The net spin moments per atom shown here for 14 crystals of three elements were obtained by calculation, with HSE06 as the method and VASP as the program. The geometry of each crystal comes from an earlier relaxation with rev-vdW-DF2. The mean atomic mass comes straight from the formula and is not an outcome of the calculations.

| crystal | structure | mean atomic mass (u) | net moment per atom (μB) |
|---|---|---|---|
| MnBiTe3 | C2/m | 129.34 | 0.000 |
| MnSbSe3 | C2/m | 82.72 | 0.000 |
| BiFeO3 | P4mm | 62.56 | 0.000 |
| MnPO3 | C2/m | 26.78 | 0.000 |
| MnPTe3 | C2/m | 93.74 | 0.011 |
| CuSn7O8 | Cm | 63.91 | 0.062 |
| VMoO5 | P4/n | 32.41 | 0.143 |
| VWS4 | P-6m2 | 60.50 | 0.167 |
| VMoTe4 | P-6m2 | 109.55 | 0.167 |
| NiPSe3 | R-3 | 65.32 | 0.400 |
| NiH2O2 | P-3m1 | 18.54 | 0.400 |
| CrPSe3 | C2/m | 63.98 | 0.573 |
| CrSiTe3 | R-3 | 92.58 | 0.600 |
| V2SbTe2 | P6_3/mmc | 95.77 | 0.728 |

A close match in mean atomic mass does not guarantee one in net spin moment per atom. MnPTe3 and CrSiTe3, at 93.74 u and 92.58 u, have net spin moments per atom of 0.011 μB and 0.600 μB. We see no systematic link between the mean atomic mass and the net spin moment per atom among these crystals.